# The mean nearest-neighbour distance and band gap of crystals of space group C2 that contain oxygen, as calculated

Below, the mean nearest-neighbour distance and band gap are listed for 16 crystals of space group C2 that contain oxygen. These values were obtained from calculations with PBE in the unnamed code. The mean atomic mass is not a result of the calculations but follows directly from the formula.

| crystal | mean nearest-neighbour distance (Å) | mean atomic mass (u) | band gap (eV) |
|---|---|---|---|
| V2In2S3O3 | 2.147 | 47.57 | 0.0 |
| Ta5O12 | 1.882 | 64.51 | 0.0 |
| AlInHgSe2O2 | 2.113 | 76.05 | 0.8 |
| AgAu3As4O12 | 1.773 | 59.52 | 1.6 |
| ZrWO5 | 1.890 | 50.72 | 1.6 |
| V2ZnCdO7 | 1.793 | 35.61 | 2.5 |
| Ge2SnO6 | 1.789 | 40.00 | 2.5 |
| ZnSi2SnO7 | 1.712 | 32.02 | 3.0 |
| LuTaO4 | 1.976 | 69.99 | 3.0 |
| Nb2ZnCdO7 | 1.915 | 43.24 | 3.2 |
| Ti3GeO8 | 1.789 | 28.69 | 3.5 |
| Ti2SiO6 | 1.715 | 24.42 | 3.6 |
| TiSi2CO8 | 1.548 | 20.34 | 3.8 |
| TiSi2O6 | 1.653 | 22.23 | 4.2 |
| HfSi2O6 | 1.666 | 36.74 | 5.0 |
| ZrSi2O6 | 1.668 | 27.04 | 5.2 |

When one element is exchanged for heavier members of the same group, as in TiSi2O6 4.2 eV, ZrSi2O6 5.2 eV, HfSi2O6 5.0 eV, the band gap does not rise or fall throughout. The band gap and the mean atomic mass broadly run in opposite directions: the crystals with a larger band gap mostly have a lower mean atomic mass. This does not hold for LuTaO4 and V2In2S3O3. The band gap of LuTaO4 is larger (3.0 eV against 0.0 eV), but its mean atomic mass is higher, at 69.99 u against 47.57 u. Another case of this kind is given by Nb2ZnCdO7 and V2ZnCdO7. The band gap of Nb2ZnCdO7 is larger, at 3.2 eV against 2.5 eV, but the mean atomic mass of Nb2ZnCdO7 is higher, with 43.24 u compared with 35.61 u for V2ZnCdO7. The 6 crystals that contain silicon have a mean band gap of 4.1 eV, and the others one of 1.9 eV. As is usual for PBE, the calculated band gaps are expected to be smaller than measured ones. Whether all of these crystals can actually be made is not shown by such calculations, and some exist only on paper.